For 12 crystals of space group R3, the table gives the formation energy, mean nearest-neighbour distance and density as calculated with PET-OMAD-S in UPET.

| crystal | formation energy (eV/atom) | mean nearest-neighbour distance (Å) | density (g/cm³) |
|---|---|---|---|
| InAu4Sn | -0.086 | 2.8002 | 14.520 |
| SrSiSb | -0.378 | 2.7671 | 4.502 |
| SrSiAs | -0.488 | 2.6798 | 4.219 |
| SrSiP | -0.504 | 2.6058 | 3.585 |
| Ag3SBr | -0.162 | 2.5482 | 6.829 |
| Ti3V3GaGe | -0.319 | 2.4859 | 6.390 |
| Ag6AsPS6 | -0.091 | 2.3128 | 5.550 |
| Si2SnPbS6 | -0.420 | 2.2114 | 3.620 |
| BaSr2Al3Ge3H3 | -0.546 | 2.1303 | 4.375 |
| Zr3Sn3N8 | -0.613 | 2.0519 | 5.736 |
| AlGa5N6 | -0.757 | 1.9239 | 5.665 |
| Hf3Si3N8 | -1.280 | 1.8002 | 7.510 |

The formation energy ranges from -1.280 eV/atom for Hf3Si3N8 to -0.086 eV/atom for InAu4Sn. On the whole, a larger mean nearest-neighbour distance goes with a higher formation energy. Compare SrSiAs and Ag6AsPS6: the first has the larger mean nearest-neighbour distance, 2.6798 Å against 2.3128 Å, but its formation energy is lower, -0.488 eV/atom against -0.091 eV/atom. For SrSiP -0.504 eV/atom, SrSiAs -0.488 eV/atom, SrSiSb -0.378 eV/atom, the formation energy increases each time the changing element is replaced by the one below it in the group.